For 18 crystals that contain silver we ran PBE calculations in GPAW. The table shows the resulting degree of spin polarisation near the Fermi level and formation energy. Unlike the other columns, the mean atomic mass is taken from the formula and not from the calculations. Keep in mind that not every crystal listed here has necessarily been made. Some are known only from calculations, and these calculations cannot show whether they can be made.

| crystal | structure | degree of spin polarisation (%) | formation energy (eV/atom) | mean atomic mass (u) |
|---|---|---|---|---|
| K2NiAgF6 | Fm-3m | 99 | -2.044 | 36 |
| TiAgPt2 | P4/mmm | 52 | -0.455 | 136 |
| FeAgSO | R3m | 41 | -0.342 | 53 |
| FeAgSeO | R3m | 43 | -0.276 | 65 |
| TiAgGe | P-62m | 17 | -0.194 | 76 |
| Cd2FeAgTe4 | Cm | 34 | -0.164 | 112 |
| Ti2Al2Cu3Ag | Pm | 5 | -0.139 | 56 |
| FeAgPd6 | P4/mmm | 31 | -0.067 | 100 |
| Ga2Fe3Ag3 | Pmmm | 44 | 0.145 | 79 |
| Ga2Co3Ag3 | Pmmm | 49 | 0.151 | 80 |
| AlCo2Ag2Bi | P3m1 | 65 | 0.185 | 95 |
| Co4AgRh | P-6 | 66 | 0.220 | 74 |
| CoCu2Ag | P2/m | 64 | 0.271 | 73 |
| Fe2Co3Ag3 | Pmmm | 64 | 0.345 | 77 |
| CoAg | Cmmm | 72 | 0.478 | 83 |
| Ag3Mo | Fm-3m | 60 | 0.662 | 105 |
| CoAg2Ru | Heusler | 70 | 0.719 | 94 |
| AgPtRu4 | P4/mmm | 10 | 1.288 | 118 |

Knowing the degree of spin polarisation near the Fermi level of one of these crystals tells you little about its formation energy. The highest degree of spin polarisation near the Fermi level in the table belongs to K2NiAgF6 (99 %). The lowest degree of spin polarisation near the Fermi level belongs to Ti2Al2Cu3Ag (5 %). The 3 crystals that contain titanium have a mean degree of spin polarisation near the Fermi level of 25 %. For the others the mean is 54 %.